The table collects PET-MAD-S 1.6 results from UPET 0.3.1 for the surface energy and mean nearest-neighbour distance of 16 films with (110) faces.

| crystal | crystal structure | film | surface energy (J/m²) | mean nearest-neighbour distance (Å) |
|---|---|---|---|---|
| NaCl(110) | rock salt | 4.0 Å | 0.35 | 2.6356 |
| AlN(110) | zinc blende | 7.7 Å | 2.50 | 1.8341 |
| InAs(110) | zinc blende | 10.8 Å | 0.57 | 2.6258 |
| CdSn4Se5(110) | I4/m | 13.2 Å | 0.20 | 2.7274 |
| AlAs(110) | zinc blende | 12.2 Å | 0.85 | 2.4380 |
| Ca4ZnO5(110) | I4/m | 5.3 Å | 1.32 | 2.1329 |
| HfC(110) | rock salt | 14.5 Å | 3.76 | 2.2628 |
| CaSe(110) | rock salt | 8.3 Å | 0.87 | 2.8536 |
| CuPt2W(110) | P4/mmm | 3.9 Å | 2.49 | 2.5953 |
| TiO2(110) | rutile | 13.0 Å | 0.60 | 1.8636 |
| WMoSi4(110) | C2/m | 8.9 Å | 2.37 | 2.5409 |
| LaB5C(110) | P4mm | 11.8 Å | 2.07 | 1.8169 |
| In(110) | bcc | 13.5 Å | 0.34 | 3.2203 |
| PbS(110) | rock salt | 10.6 Å | 0.54 | 2.8581 |
| TlI(110) | CsCl type | 11.9 Å | 0.14 | 3.5339 |
| Si2GeC(110) | Pmc2_1 | 6.0 Å | 1.07 | 1.9571 |

TlI(110) has the largest mean nearest-neighbour distance in the table (3.5339 Å), and LaB5C(110) has the smallest mean nearest-neighbour distance (1.8169 Å). Crystals with a larger mean nearest-neighbour distance tend to have a lower surface energy, although the trend is not strict.

CuPt2W(110) departs from this trend: its mean nearest-neighbour distance is larger than that of TiO2(110) (2.5953 Å against 1.8636 Å), yet its surface energy is higher (2.49 J/m² against 0.60 J/m²). The surface energy separates NaCl(110) (0.35 J/m²) clearly from CuPt2W(110) (2.49 J/m²), even though their values of mean nearest-neighbour distance are nearly equal at 2.6356 Å and 2.5953 Å.